Below are calculated values of the defect formation energy and maximum shift of a host atom for 6 lithium interstitials. The method is rev-vdW-DF2, and the program is VASP 6.6.1.

```
crystal    crystal structure                                                                        defect  defect formation energy (eV)  max. shift of a host atom (Å)
Ge2BiSbS5                R3m                                             Li interstitial, cell of 37 atoms                         -1.88                          0.130
NbWTe4                 P-6m2                                             Li interstitial, cell of 25 atoms                         -1.00                          0.154
WSe2                P6_3/mmc                                             Li interstitial, cell of 25 atoms                         -0.05                          0.095
SnPb2O3               P2_1/m                                             Li interstitial, cell of 25 atoms                          0.04                          0.432
C                       R-3m  Li interstitial, −0.75% biaxial strain in the (0001) plane, cell of 33 atoms                          0.09                          0.236
BN                      Fmm2                                             Li interstitial, cell of 25 atoms                          1.68                          0.255
```

- Of all crystals in the table, the Li interstitial in BN has the highest defect formation energy, at 1.68 eV. The lowest defect formation energy belongs to the Li interstitial in Ge2BiSbS5, at -1.88 eV.
- The table shows a link between the two properties. A higher defect formation energy mostly comes with a larger maximum shift of a host atom.
- The Li interstitial in WSe2 and the Li interstitial in Ge2BiSbS5 go against this tendency. The defect formation energy of the Li interstitial in WSe2 is higher, -0.05 eV against -1.88 eV. Yet its maximum shift of a host atom is smaller, 0.095 Å against 0.130 Å.

All defects here carry no charge. The energies refer to exchange of atoms with the pure elements.